# The distance to the site's neighbours and change in volume per atom of point defects in crystals that contain gallium

For 11 point defects in crystals that contain gallium, we collect here the distance to the site's neighbours and change in volume per atom as calculated with PET-MAD-S 1.6 using UPET.

```
crystal        crystal structure                                             defect  mean distance to neighbours (Å)  change in volume (%)
Sr6GaN5                 P6_3/mcm                         Ba-doped, cell of 24 atoms                           2.6789                 1.471
GaTlAsP                      R3m                                           14.3% Pb                           2.7020                 2.913
GaAgSe2                    I-42d                                             25% Cd                           2.6842                 1.955
Ga2Pt                     I4/mmm  6.25% Zn, −0.8% biaxial strain in the (001) plane                           2.5923                -0.062
Ga4In2As3P3                   P1                         Al-doped, cell of 36 atoms                           2.4358                -1.204
GaInSbAs                     R3m                         Be-doped, cell of 28 atoms                           2.4209                -2.590
GaBi                 zinc blende                                             25% Se                           2.6816                -1.758
Al3Ga3SbAs3P2               P31m                         Zn-doped, cell of 36 atoms                           2.4473                -0.106
GaAs                       I-4m2      25% Ge, +1% biaxial strain in the (001) plane                           2.4577                -0.220
AlGa2In5Sb8                 Amm2                         Si-doped, cell of 32 atoms                           2.6465                -0.163
Ga7Sb4As3                     Cm                                           3.57% Ge                           2.5558                 0.296
```

Among these crystals, GaTlAsP with 14.3% Pb has the largest distance to the site's neighbours at 2.7020 Å, while Be-doped GaInSbAs has the smallest at 2.4209 Å. Broadly, crystals with a larger distance to the site's neighbours also tend to have a larger change in volume per atom.

GaBi with 25% Se does not fit this tendency: its distance to the site's neighbours is larger than that of Zn-doped Al3Ga3SbAs3P2 (2.6816 Å against 2.4473 Å), yet its change in volume per atom is smaller (-1.758 % against -0.106 %). The 6 crystals that contain arsenic have a mean distance to the site's neighbours of 2.5032 Å, compared with 2.6567 Å for the rest.